This memo covers 6 films that contain ruthenium. For each, work function, surface energy and density of states near the Fermi level were calculated with PBEsol, using Quantum ESPRESSO.

| crystal | crystal structure | film | work function (eV) | surface energy (J/m²) | DOS within 0.2 eV of the Fermi level (states/eV per atom) |
|---|---|---|---|---|---|
| YVRu2(110) | P4/mmm | 6.5 Å | 3.71 | 1.8 | 0.86 |
| Hf2NiRu(110) | P4/mmm | 6.7 Å | 4.19 | 2.0 | 0.68 |
| HfRu(110) | CsCl type | 6.8 Å | 4.52 | 2.6 | 0.64 |
| Ru2Si(001) | Pnma | 7.4 Å | 4.73 | 2.7 | 0.96 |
| RhRu(100) | C2 | 9.1 Å | 4.86 | 3.2 | 1.24 |
| PtRu5(010) | Pmmn | 6.4 Å | 5.36 | 3.3 | 1.17 |

The work function of PtRu5(010) is the largest in the set (5.36 eV). The work function of YVRu2(110) is the smallest (3.71 eV). Sorted by work function, the crystals stand in exactly the same order as sorted by surface energy. There is no exception.